**Minimum direct gaps of crystals that contain indium**

For 11 crystals that contain indium, minimum direct gaps were calculated with SCAN in GPAW, and the table gives the results. The crystal structures were relaxed beforehand with r2SCAN. Unlike the other columns, mean atomic mass is taken from the formula, not calculated.

| crystal | structure | minimum direct gap (eV) | mean atomic mass (u) |
|---|---|---|---|
| AlGaInAs3 | Imm2 | 0.810 | 73 |
| Sc2AlIn3N6 | Pm | 2.177 | 45 |
| In2TeS | Ima2 | 0.178 | 97 |
| AlIn2BN4 | Pm | 1.039 | 40 |
| Al2InSbAs2 | Imm2 | 0.682 | 73 |
| Al2Ga3InAs6 | P3m1 | 0.536 | 69 |
| AlIn3N4 | Cm | 0.665 | 53 |
| InTe | I4/mcm | 0.257 | 121 |
| InSe | I4/mcm | 0.243 | 97 |
| In3AsP2 | I-4m2 | 0.535 | 80 |
| Al2InAs2P | Imm2 | 1.726 | 58 |

Of all entries, Sc2AlIn3N6 has the largest minimum direct gap (2.177 eV) and In2TeS the smallest (0.178 eV). Crystals with a higher mean atomic mass mostly have a smaller minimum direct gap. An exception is AlGaInAs3. Its mean atomic mass, 73 u, is higher than that of AlIn3N4, 53 u, but its minimum direct gap, 0.810 eV, is larger than the 0.665 eV of AlIn3N4. Averaged over the 7 crystals that contain aluminium, the minimum direct gap is 1.091 eV, against 0.303 eV for the rest.